For 10 crystals of space group R3 that contain oxygen, the band gap and formation energy were calculated with PBEsol. The calculations were run in the unnamed plane-wave code, and the results are collected in the table below. The mean atomic mass requires no calculation of the crystal. It is fixed by the composition.

\begin{tabular}{lrrr}
\hline
crystal & band gap (eV) & mean atomic mass (u) & formation energy (eV/atom) \\
\hline
Y3InO6 & 3.601 & 47.8 & -3.094 \\
Sc2AlInO6 & 3.793 & 32.8 & -2.935 \\
ScAl2BiO6 & 2.928 & 40.4 & -2.704 \\
Al3InO6 & 3.655 & 29.2 & -2.681 \\
Ce2CdSnO6 & 0.689 & 60.7 & -2.367 \\
Ga3InO6 & 2.125 & 42.0 & -1.829 \\
Li2VBiO6 & 1.236 & 37.0 & -1.766 \\
LiMn2FeO6 & 0.667 & 26.9 & -1.745 \\
Mg2CdCo3O6 & 0.000 & 36.2 & -1.299 \\
FeRuBi2O6 & 0.000 & 67.1 & -1.109 \\
\hline
\end{tabular}

Where the band gap is larger, the formation energy is mostly lower. Sc2AlInO6 and Y3InO6 run against this tendency. Sc2AlInO6 has the larger band gap (3.793 eV against 3.601 eV), yet its formation energy is higher (-2.935 eV/atom against -3.094 eV/atom).

The formation energy ranges from -3.094 eV/atom for Y3InO6 to -1.109 eV/atom for FeRuBi2O6. Averaged over the 3 crystals that contain aluminium, the formation energy is -2.773 eV/atom. The remaining crystals average -1.887 eV/atom.